Using GPAW with MS2, we computed the densities of states near the Fermi level for a set of 9 crystals of two elements, listed in the table that follows. We took structures that had already been relaxed with PBE. The column with the mean atomic mass needs no calculation, since it follows from the chemical formula.

```
crystal     structure  mean atomic mass (u)  DOS within 0.2 eV of the Fermi level (states/eV per atom)
WP               Pnma                   107                                                       0.39
Al2Cu       CdI2 type                    39                                                       0.27
VB2            P6/mmm                    24                                                       0.40
In2Cu       CdI2 type                    98                                                       0.34
Ga2Cu       CdI2 type                    68                                                       0.28
Al2Pd    antifluorite                    53                                                       0.39
LaSb        rock salt                   130                                                       0.13
In4Ag            Ccce                   113                                                       0.40
RhSi           P2_1/c                    65                                                       0.08
```

A clean group trend shows up in Al2Cu 0.27 states/eV per atom, Ga2Cu 0.28 states/eV per atom, In2Cu 0.34 states/eV per atom. As one element moves down its group, the density of states near the Fermi level goes up each time. Sorting by density of states near the Fermi level leaves the mean atomic mass without a clear pattern.